**Elastic constant C33, mean nearest-neighbour distance, Poisson's ratio and Debye temperature across crystals of space group R-3m that contain nitrogen, calculated values**

This memo covers 10 crystals of space group R-3m that contain nitrogen. For each one the table gives the elastic constant C33, mean nearest-neighbour distance, Poisson's ratio and Debye temperature, calculated with SevenNet-l3i5+D3(BJ) in SevenNet.

| crystal | C33 (GPa) | mean nearest-neighbour distance (Å) | Poisson's ratio | elastic Debye temperature (K) |
|---|---|---|---|---|
| ZrSi5N8 | 502.43 | 1.837 | 0.237 | 981 |
| HfSi5N8 | 585.64 | 1.834 | 0.250 | 896 |
| Si5PbN8 | 366.38 | 1.850 | 0.215 | 830 |
| Sc4AlN5 | 431.85 | 2.182 | 0.250 | 816 |
| Sc5Al3N8 | 464.32 | 2.131 | 0.268 | 805 |
| YSc4N5 | 383.58 | 2.267 | 0.211 | 776 |
| Sc8AlGaN10 | 417.52 | 2.194 | 0.262 | 763 |
| Sc4GaN5 | 404.09 | 2.208 | 0.271 | 719 |
| Sc4InN5 | 364.22 | 2.251 | 0.246 | 704 |
| NaN3 | 115.09 | 1.513 | 0.396 | 272 |

Elastic constant C33 and Debye temperature broadly move together. Most crystals with a higher elastic constant C33 also have a higher Debye temperature. I find that Sc8AlGaN10 and Si5PbN8 break the tendency. Sc8AlGaN10 has the higher elastic constant C33 (417.52 GPa to 366.38 GPa), while its Debye temperature, 763 K, is lower than that of Si5PbN8, 830 K. Averaged over the 3 crystals that contain silicon, the elastic constant C33 is 484.82 GPa, against 368.67 GPa for the rest. Of all entries, HfSi5N8 shows the highest elastic constant C33 (585.64 GPa), while NaN3 shows the lowest elastic constant C33 (115.09 GPa).